Table of surface energy and work function: films with (110) faces

Calculated with r2SCAN in the unnamed plane-wave code, the surface energy and work function of 13 films with (110) faces are listed here.

| crystal | crystal structure | film | surface energy (J/m²) | work function (eV) |
|---|---|---|---|---|
| AlNi(110) | CsCl type | 16.2 Å | 1.77 | 4.8 |
| NbN(110) | zinc blende | 8.4 Å | 1.11 | 4.2 |
| ZrC(110) | rock salt | 9.9 Å | 3.43 | 3.1 |
| Ti2ZnSn(110) | Pmmm | 11.8 Å | 1.34 | 4.2 |
| WMoN(110) | P2/m | 7.4 Å | 2.47 | 4.0 |
| Ti(110) | fcc | 8.6 Å | 2.01 | 3.3 |
| Sn(110) | fcc | 6.8 Å | 0.15 | 4.1 |
| TiNbRu2(110) | P4/mmm | 6.5 Å | 2.46 | 4.6 |
| Mo(110) | bcc | 15.6 Å | 3.10 | 4.6 |
| ZrAg5(110) | P4/mmm | 4.1 Å | 1.20 | 4.0 |
| NiSi2(110) | fluorite | 11.4 Å | 1.22 | 4.6 |
| Ac(110) | fcc | 5.9 Å | 0.74 | 2.6 |
| ScInPdPt(110) | F-43m | 4.6 Å | 1.20 | 3.9 |

Of all entries, AlNi(110) has the largest work function (4.8 eV) and Ac(110) the smallest (2.6 eV). Work function and surface energy show no clear relation in this table.